This section collects band gaps for 12 crystals of space group Amm2. The values are results of r2SCAN calculations carried out with GPAW. Unlike the other columns, the mean atomic mass is taken from the formula and not from the calculations.

| crystal | mean atomic mass (u) | band gap (eV) |
|---|---|---|
| ScTaPb2O6 | 73.6 | 3.30 |
| ZrSn2Pb3O9 | 72.9 | 3.11 |
| ZrTiGe2O6 | 38.0 | 2.72 |
| Al8Sb6AsP | 65.8 | 1.06 |
| NaLiTaNbSe6 | 77.8 | 1.04 |
| Al4Sb3As | 68.5 | 0.87 |
| Cu4Hg2GeSnS8 | 68.9 | 0.15 |
| CuAuPt4Sn2 | 159.8 | 0.00 |
| TiCu | 55.7 | 0.00 |
| Ta3CN2 | 97.1 | 0.00 |
| TiIrSi4 | 58.7 | 0.00 |
| ScZr5GaTe2 | 91.8 | 0.00 |

The 3 crystals that contain oxygen have a mean band gap of 3.04 eV, the others one of 0.35 eV. For these crystals, knowing the band gap says little about the mean atomic mass.